The table lists the maximum gap near the Fermi level and substitution energy of 16 indium-doped crystals, as calculated with PBE in VASP 6.6.1.

```
crystal	crystal structure	defect	max. gap near the Fermi level (eV)	substitution energy (eV)
HgTe	P3_221	In-doped, cell of 24 atoms	0.4	0.097
MgSnAs2	I-42d	In-doped, cell of 32 atoms	0.4	0.489
PtSnSe4	Imma	In-doped, cell of 24 atoms	0.4	0.421
Si7Ge3	C2	In-doped, cell of 30 atoms	0.5	1.288
ZrSn2S6	–	In-doped, sheet, cell of 27 atoms	1.0	0.682
SiSnC2	P3m1	In-doped, cell of 36 atoms	1.0	1.069
ZnSnO3	R-3	In-doped, cell of 40 atoms	1.2	2.040
Si5SnC6	P3m1	In-doped, cell of 36 atoms	1.3	3.246
AlGa3P4	Amm2	In-doped, cell of 32 atoms	1.5	0.540
SiC	P6_3mc	In-doped, cell of 48 atoms	1.5	4.370
Y3SiBrN4	P-43m	In-doped, cell of 36 atoms	1.6	3.911
SiGe3O8	P2/m	In-doped, cell of 48 atoms	1.6	5.138
MgZnO2	R-3m	In-doped, −1.6% biaxial strain in the (0001) plane, cell of 28 atoms	1.9	5.006
SrTiO3	cubic perovskite	In-doped, cell of 40 atoms	1.9	7.174
ZrO2	P4_2/nmc	In-doped, cell of 24 atoms	4.0	7.859
Y2Si2O7	C2/m	In-doped, cell of 44 atoms	4.1	5.607
```

Among the listed crystals, the substitution energy is highest for In-doped ZrO2, at 7.859 eV, and lowest for In-doped HgTe, at 0.097 eV. A tendency can be seen for the maximum gap near the Fermi level to be larger in crystals whose substitution energy is higher. In-doped Si7Ge3 and In-doped AlGa3P4 go against this. Although the substitution energy of In-doped Si7Ge3 (1.288 eV) is higher than that of In-doped AlGa3P4 (0.540 eV), a smaller maximum gap near the Fermi level is obtained for In-doped Si7Ge3: 0.5 eV against 1.5 eV. Only neutral defects are considered, and atoms are taken to be exchanged with the pure elements in the energies given.